# Calculated density of states near the Fermi level, maximum atomic spin moment and degree of spin polarisation near the Fermi level for crystals of space group P4/mmm

Table of density of states near the Fermi level, maximum atomic spin moment and degree of spin polarisation near the Fermi level for 9 crystals of space group P4/mmm. The calculations were done in GPAW with revPBE. Before these calculations, all structures had been relaxed with PBEsol.

| crystal | DOS within 0.2 eV of the Fermi level (states/eV per atom) | max. spin moment of an atom (μB) | degree of spin polarisation (%) |
|---|---|---|---|
| MnCo6Pt | 1.5 | 2.331 | 25 |
| CoNiW2 | 1.2 | 0.595 | 1 |
| FeCo6Pt | 1.1 | 2.522 | 66 |
| FeCo3 | 1.0 | 2.422 | 60 |
| Ni2SeO | 0.8 | 0.866 | 19 |
| BaZrFe2O6 | 0.5 | 2.334 | 63 |
| HfVO4 | 0.3 | 1.064 | 100 |
| YTiAl2O6 | 0.3 | 0.901 | 100 |
| Sr2VSbO6 | 0.2 | 1.442 | 79 |

In most cases the crystal with the higher density of states near the Fermi level has the lower degree of spin polarisation near the Fermi level. Not every pair follows it. For FeCo6Pt the density of states near the Fermi level is 1.1 states/eV per atom and for Ni2SeO it is 0.8 states/eV per atom, but the degree of spin polarisation near the Fermi level of FeCo6Pt (66 %) is higher than that of Ni2SeO (19 %). The density of states near the Fermi level runs from 0.2 states/eV per atom for Sr2VSbO6 up to 1.5 states/eV per atom for MnCo6Pt. If we group the 5 crystals that contain oxygen on their own, their density of states near the Fermi level averages 0.4 states/eV per atom. The others average 1.2 states/eV per atom.